We calculated the distance to the site's neighbours and change in volume per atom of 9 point defects in crystals that contain sulfur with r2SCAN+rVV10+SOC, using the unnamed code. The results are listed below.

```
crystal,crystal structure,defect,mean distance to neighbours (Å),change in volume (%)
Pb2SeS,P4/mmm,25% I,3.2222,6.65
InS,Pnnm,"Sb-doped, cell of 32 atoms",2.8009,3.67
Sn3Pb3Se5S,P3m1,"In-doped, cell of 48 atoms",2.9886,-0.25
PbS,rock salt,"Sc-doped, cell of 54 atoms",2.6620,-1.04
Hg4TeS3,P-43m,"Bi-doped, cell of 32 atoms",2.7714,0.54
RbLaS2,R-3m,"Y-doped, cell of 28 atoms",2.7952,-1.60
PtS2,CdI2 type,8.33% Sb,2.6097,-2.32
AlAgS2,P3m1,"Pb-doped, cell of 36 atoms",2.9400,2.49
Bi3Te2S,P-3m1,"Pb-doped, cell of 36 atoms",3.1901,0.01
```

Pb2SeS with 25% I has the largest distance to the site's neighbours in the table, 3.2222 Å, and PtS2 with 8.33% Sb has the smallest distance to the site's neighbours, 2.6097 Å. There is a tendency for the change in volume per atom to be larger when the distance to the site's neighbours is larger. The tendency does not hold for Pb-doped Bi3Te2S and Sb-doped InS. Although Pb-doped Bi3Te2S has a larger distance to the site's neighbours (3.1901 Å against 2.8009 Å), its change in volume per atom of 0.01 % is smaller than the 3.67 % of Sb-doped InS. Also compare In-doped Sn3Pb3Se5S with Bi-doped Hg4TeS3. Although the distance to the site's neighbours of In-doped Sn3Pb3Se5S is larger (2.9886 Å versus 2.7714 Å), its change in volume per atom is smaller (-0.25 % versus 0.54 %). Similar distances to the site's neighbours do not guarantee similar changes in volume per atom: Sb-doped InS has 2.8009 Å and 3.67 %, Y-doped RbLaS2 has 2.7952 Å and -1.60 %.